The table lists the band gaps of 14 crystals that contain zirconium, calculated with PW91 in SIESTA 5.4.2. Structural relaxation had been carried out beforehand with r2SCAN. Values of the mean atomic mass follow from the composition and were not obtained from the calculations. Band gaps calculated with PW91 are usually smaller than measured ones.

| crystal | structure | band gap (eV) | mean atomic mass (u) |
|---|---|---|---|
| Ba3ZrNb2O9 | P4/mmm | 0.00 | 55.53 |
| Zr4Nb2CN5 | P-3m1 | 0.00 | 52.73 |
| ZrHf3Sn4S16 | P2/m | 0.31 | 67.27 |
| ZrC | rock salt | 0.00 | 51.62 |
| Zr3HfO8 | Pmmm | 3.32 | 48.35 |
| ZrHfO4 | Cmmm | 3.51 | 55.62 |
| SrCaZrHfO6 | F-43m | 3.44 | 49.34 |
| ZrHfS4 | Cmmm | 0.25 | 66.33 |
| Zr3HfO8 | Amm2 | 4.07 | 48.35 |
| ZrSnS4 | Imma | 0.28 | 56.36 |
| ZrMoCN | R3m | 0.00 | 53.30 |
| Zr7P4O8 | P-1 | 0.58 | 46.87 |
| ZrMoN2 | P-6m2 | 0.00 | 53.80 |
| ZrNbMo2Si8 | Amm2 | 0.00 | 50.06 |

The mean band gap is 2.49 eV for the 6 crystals that contain oxygen and 0.11 eV for all other crystals in the table. A clear trend of the mean atomic mass with the band gap is not found for these crystals.